# Maximum atomic spin moment, density of states near the Fermi level and degree of spin polarisation near the Fermi level of crystals that contain iron, calculated values

Using VASP 6.6.1 at the r2SCAN level, I obtained the maximum atomic spin moment, density of states near the Fermi level and degree of spin polarisation near the Fermi level of 9 crystals that contain iron, as listed below. I took the crystal structures from earlier relaxations with PBEsol.

```
crystal,max. spin moment of an atom (μB),DOS within 0.2 eV of the Fermi level (states/eV per atom),degree of spin polarisation (%)
MnFeNiPd (Pmm2),3.8,0.581,52.99
YZrFe4 (F-43m),2.3,0.365,28.90
AlFe3H (Pm-3m),2.4,0.502,27.76
ZnCrFeNi (P4mm),3.3,0.668,39.57
FeCoNiPd (Pmm2),3.0,0.738,61.84
Fe4Ni3 (I4mm),2.8,0.634,57.47
MnFe4Co3 (Pm),3.1,0.396,26.68
FeCo2Ni4Au (Pmm2),3.0,0.634,55.70
MnCr4FeB4 (P4/m),2.1,0.561,13.93
```

In most cases, the crystal with the higher density of states near the Fermi level also has the higher degree of spin polarisation near the Fermi level. One counterexample is MnCr4FeB4 compared with YZrFe4. Its density of states near the Fermi level is higher (0.561 states/eV per atom versus 0.365 states/eV per atom), while its degree of spin polarisation near the Fermi level is lower (13.93 % versus 28.90 %).

I average the density of states near the Fermi level separately: 0.651 states/eV per atom for the 5 crystals that contain nickel, and 0.456 states/eV per atom for the rest. The density of states near the Fermi level ranges from 0.365 states/eV per atom for YZrFe4 up to 0.738 states/eV per atom for FeCoNiPd.